The table below gives elastic constant C11, formation energy, minimum optical phonon frequency and maximum zone-centre phonon frequency without LO shift for 7 crystals of space group P4_2/mnm, all calculated with PBEsol using the unnamed plane-wave code.

| crystal | C11 (GPa) | formation energy (eV/atom) | min. optical phonon at Γ (cm⁻¹) | max. phonon at Γ, no LO shift (cm⁻¹) |
|---|---|---|---|---|
| LuPt4P2 | 242.34 | −0.793 | 25.29 | 397.2 |
| LuPd4P2 | 187.00 | −0.839 | 42.95 | 369.4 |
| ZnO | 154.37 | −1.437 | 48.13 | 572.4 |
| MgCu4P2 | 195.70 | −0.260 | 82.60 | 369.8 |
| LuCo4P2 | 324.86 | −0.855 | 96.22 | 408.0 |
| ZrO2 | 253.89 | −3.449 | 112.14 | 767.7 |
| NbNi4P2 | 351.08 | −0.725 | 126.85 | 435.9 |

Of all entries, NbNi4P2 has the highest elastic constant C11, at 351.08 GPa, and ZnO has the lowest, at 154.37 GPa. As a rule, the higher the minimum optical phonon frequency, the higher the elastic constant C11, although the trend is not strict. ZnO does not fit the trend. Compared with LuPt4P2, its minimum optical phonon frequency is higher (48.13 cm⁻¹ against 25.29 cm⁻¹), while its elastic constant C11 is lower (154.37 GPa against 242.34 GPa).